Listed are 8 crystals of the WC type that contain aluminium with their density of states near the Fermi level, Fermi velocity, lattice parameter c and mean nearest-neighbour distance, as calculated by r2SCAN in VASP.

| crystal | DOS within 0.2 eV of the Fermi level (states/eV per atom) | mean Fermi velocity (×10⁵ m/s) | c (Å) | mean nearest-neighbour distance (Å) |
|---|---|---|---|---|
| AlNi | 0.36 | 6.51 | 3.789 | 2.462 |
| BeAl | 0.37 | 12.37 | 4.050 | 2.549 |
| AlP | 0.27 | 12.35 | 3.022 | 2.550 |
| AlCu | 0.21 | 8.53 | 4.039 | 2.569 |
| AlW | 0.56 | 6.71 | 4.439 | 2.757 |
| TaAl | 0.44 | 6.20 | 4.617 | 2.858 |
| NbAl | 0.58 | 5.33 | 4.633 | 2.867 |
| HfAl | 1.00 | 4.10 | 4.810 | 2.980 |

- On the whole, the lattice parameter c is larger where the mean nearest-neighbour distance is larger, although the tendency is not strict.
- The tendency does not hold for AlP compared with AlNi. With mean nearest-neighbour distance values of 2.550 Å and 2.462 Å, their lattice parameters c are 3.022 Å and 3.789 Å, so the lattice parameter c of AlP is smaller.
- A similar mean nearest-neighbour distance does not imply a similar lattice parameter c: BeAl and AlP, with 2.549 Å and 2.550 Å, have a lattice parameter c of 4.050 Å and 3.022 Å, respectively.
- For HfAl, a mean nearest-neighbour distance of 2.980 Å is obtained, the largest in the table. The smallest, 2.462 Å, is obtained for AlNi.